Results for crystals of two elements: formation energy, volume per atom and density

For 7 crystals of two elements, the table gives the formation energy, volume per atom and density as calculated with PBEsol. The calculations were run in GPAW.

\begin{tabular}{lrrrr}
\hline
crystal & structure & formation energy (eV/atom) & volume per atom (Å³) & density (g/cm³) \\
\hline
LiAu & R-3m & -0.3801 & 15.55 & 10.884 \\
Ag3Sn & I4/mmm & -0.0294 & 18.18 & 10.099 \\
NiRu3 & Pmm2 & 0.0886 & 12.69 & 11.841 \\
Sn2C & P3m1 & 0.5989 & 20.20 & 6.834 \\
NiPd & WC type & 0.1047 & 12.80 & 10.714 \\
WB2 & R-3m & -0.3892 & 9.06 & 12.556 \\
Cu3Au & P-6m2 & 0.0832 & 13.35 & 12.052 \\
\hline
\end{tabular}

The volume per atom mostly runs against the density, so that a higher density tends to come with a smaller volume per atom. This does not hold for LiAu and NiPd. Although LiAu has the higher density of the two (10.884 g/cm³ against 10.714 g/cm³), its volume per atom is larger, at 15.55 Å³ against 12.80 Å³. The two ends of the volume per atom column are Sn2C, whose value of 20.20 Å³ is the largest, and WB2, whose value of 9.06 Å³ is the smallest.